Here we turn to 10 crystals that contain selenium. Their minimum direct gap and volume per atom, as calculated with PBE in Quantum ESPRESSO, are listed in the table that follows. The mean atomic mass in the table is not a result of the calculations but follows directly from the formula.

```
crystal,structure,minimum direct gap (eV),volume per atom (Å³),mean atomic mass (u)
Ba3ZnP2Se,P4/mmm,0.824,34.6,88.3
MnCdSe2,I-42d,1.224,27.1,81.3
Mg2Pb3Se2S3,R3m,0.843,24.4,92.4
Sc2Se3,Pnma,0.229,21.3,65.4
Cd6Te5Se,P31m,0.507,35.3,116.0
SrAgSeF,P4/nmm,1.044,20.7,73.4
Zn2Cd3Se3S2,Cm,0.826,25.6,76.9
MgZnSe2,R3m,1.553,25.1,61.9
KNbCu2Se4,Ama2,1.451,26.8,71.9
LiCoSe2,R-3m,0.659,17.0,56.0
```

On the whole, crystals with a larger volume per atom also tend to have a higher mean atomic mass, although the trend is not without exceptions. MgZnSe2 is one case that doesn't fit. Its volume per atom of 25.1 Å³ is larger than the 20.7 Å³ of SrAgSeF. Its mean atomic mass of 61.9 u is lower than the 73.4 u of SrAgSeF.